For 19 crystals of space group C2/m, we calculated mean nearest-neighbour distance, Young's modulus and minimum optical phonon frequency with SevenNet-0, using SevenNet. The results are given in the following table.

```
crystal        mean nearest-neighbour distance (Å)  Young's modulus (GPa)  min. optical phonon at Γ (cm⁻¹)
MgTiO3                                        1.87                  128.8                           111.54
Ti3CrN4                                       2.09                  269.6                            81.82
MgZn2SnO4                                     2.14                   79.3                          -133.52
In2Pd3Bi2                                     2.80                   41.9                            42.88
Co2PdPt                                       2.62                  180.7                            93.78
LuNiAg2O4                                     2.08                   65.3                            46.30
Zn2Al3                                        2.79                   24.6                            56.25
Mg5CuO6                                       2.07                  220.8                           148.92
Y3ScGa2N6                                     2.28                  128.3                            67.35
Co5Ir                                         2.47                  167.8                            93.39
Al3CoIr2                                      2.53                   85.8                            70.29
FeCo4                                         2.47                  163.8                           133.04
Hf6TaNbC8                                     2.29                  364.8                            81.60
ZrSi2GeO8                                     1.84                  319.9                           114.15
CdPb5Se6                                      2.98                   50.1                            31.24
Mg5SnO6                                       2.13                  118.3                           -33.42
LaScCu2O4                                     1.94                   74.5                            66.45
Ba2SrCaCu4Bi4                                 2.97                   38.1                            23.99
Cu4SiSnO8                                     1.91                   96.1                            67.58
```

When the crystals are compared pairwise, the one with the higher Young's modulus mostly has the higher minimum optical phonon frequency too. An exception is found in MgZn2SnO4 and Zn2Al3. The Young's modulus is 79.3 GPa for MgZn2SnO4 and 24.6 GPa for Zn2Al3, so MgZn2SnO4 has the higher Young's modulus, while its minimum optical phonon frequency, -133.52 cm⁻¹, is lower than that of Zn2Al3, 56.25 cm⁻¹.

Of all entries, MgZn2SnO4 shows the lowest minimum optical phonon frequency, -133.52 cm⁻¹, and Mg5CuO6 the highest, 148.92 cm⁻¹. The 3 crystals that contain tin have a mean minimum optical phonon frequency of -33.12 cm⁻¹, the others one of 78.94 cm⁻¹. The phonon frequencies below include a sign convention that is worth keeping in mind. An imaginary frequency is written as a negative number, and it shows that the structure is not stable in this form.